Here we look at 8 crystals of space group Cmcm that contain chlorine. Their mean nearest-neighbour distance and density, as listed below, are results of calculations with PET-OMat-S, performed in UPET 0.3.1. The mean atomic mass is included for comparison. It is fixed by the formula and is not a computed result.

| crystal | mean nearest-neighbour distance (Å) | density (g/cm³) | mean atomic mass (u) |
|---|---|---|---|
| WPb3BrClO5 | 2.2795 | 7.59 | 90.98 |
| PbSbClO2 | 2.4213 | 6.71 | 79.28 |
| SrBiClO2 | 2.4976 | 5.77 | 72.81 |
| CsCuCl2 | 2.5864 | 3.95 | 66.84 |
| CsCu2Cl3 | 2.5287 | 3.64 | 61.06 |
| CsNaCl2 | 2.9523 | 2.91 | 56.70 |
| CsKCl2 | 3.1953 | 2.68 | 60.73 |
| NaH2ClO | 1.5082 | 1.75 | 15.29 |

Of the crystals in the table, WPb3BrClO5 has the highest density, 7.59 g/cm³, and NaH2ClO has the lowest, 1.75 g/cm³. Broadly speaking, the mean atomic mass increases with the density in this set, so that a higher density generally means a higher mean atomic mass.

The trend does not hold for CsNaCl2 and CsKCl2. Although the density of CsNaCl2 is higher (2.91 g/cm³ compared with 2.68 g/cm³), its mean atomic mass of 56.70 u is lower than the 60.73 u of CsKCl2. Why is CsKCl2 less dense than CsNaCl2 when its atoms are heavier? Its atoms take up more room (37.6 Å³ against 32.4 Å³), and since density is the mean atomic mass divided by the volume per atom, this is enough to give CsKCl2 the lower density. Not every crystal in this list is known to be makeable. Calculations of this kind cannot decide that, and some of these crystals exist only on paper.